Table of volume per atom, net spin moment per atom and formation energy for crystals that contain lanthanum

Listed below are 9 crystals that contain lanthanum with their volume per atom, net spin moment per atom and formation energy. These are calculated values, obtained with PBEsol in VASP.

| crystal | structure | volume per atom (Å³) | net moment per atom (μB) | formation energy (eV/atom) |
|---|---|---|---|---|
| La2MnFeSi2 | P-4m2 | 19.4 | 0.315 | −0.56 |
| La2ScTiO6 | Pm | 15.3 | 0.100 | −3.38 |
| Ca2LaRuO6 | C2/m | 13.7 | 0.299 | −2.45 |
| LaNd3Zr4O14 | R-3m | 13.7 | 0.409 | −3.56 |
| Ba2LaCo3O7 | Pmmm | 13.2 | 0.514 | −2.01 |
| La2CoO4 | Cmce | 12.9 | 0.232 | −2.73 |
| La2MnCdO6 | R-3 | 12.7 | 0.300 | −2.57 |
| LaYV2O6 | Pmn2_1 | 11.4 | 0.400 | −3.04 |
| LaNi3B4O12 | R32 | 9.5 | 0.150 | −1.94 |

There is no evident connection between the net spin moment per atom and the volume per atom among these crystals. The volume per atom is largest for La2MnFeSi2 and smallest for LaNi3B4O12, at 19.4 Å³ and 9.5 Å³.